Poisson's ratio, volume per atom, Young's modulus and elastic constant C12 of crystals that contain phosphorus

The Poisson's ratio, volume per atom, Young's modulus and elastic constant C12 shown for the following 9 crystals that contain phosphorus were obtained by calculation, with PET-MAD-S 1.6 as the method and UPET 0.3.1 as the code.

| crystal | Poisson's ratio | volume per atom (Å³) | Young's modulus (GPa) | C12 (GPa) |
|---|---|---|---|---|
| AlIn4P5 (R3m) | 0.2919 | 24.639 | 84.22 | 46 |
| LiNbP2 (R-3m) | 0.2863 | 17.030 | 85.20 | 20 |
| GaIn2Sb2P (P3m1) | 0.2853 | 29.754 | 64.00 | 32 |
| Ga2In2Sb3P (R3m) | 0.2841 | 29.776 | 61.31 | 30 |
| Al2SbP (P4/mmm) | 0.2769 | 20.038 | 107.00 | 67 |
| Al7As6P (R3) | 0.2549 | 22.565 | 102.30 | 43 |
| Al5As2P3 (I-4m2) | 0.2504 | 21.454 | 110.73 | 26 |
| AlGa4As2P3 (R3m) | 0.2420 | 21.297 | 111.72 | 42 |
| Ga2BP3 (P3m1) | 0.2244 | 17.235 | 165.67 | 55 |

As a rule, the Poisson's ratio is lower where the Young's modulus is higher, though the trend is not strict. For AlIn4P5 and Ga2In2Sb3P, the relation is reversed. The Young's modulus of AlIn4P5 is higher (84.22 GPa against 61.31 GPa), but its Poisson's ratio is higher (0.2919 against 0.2841).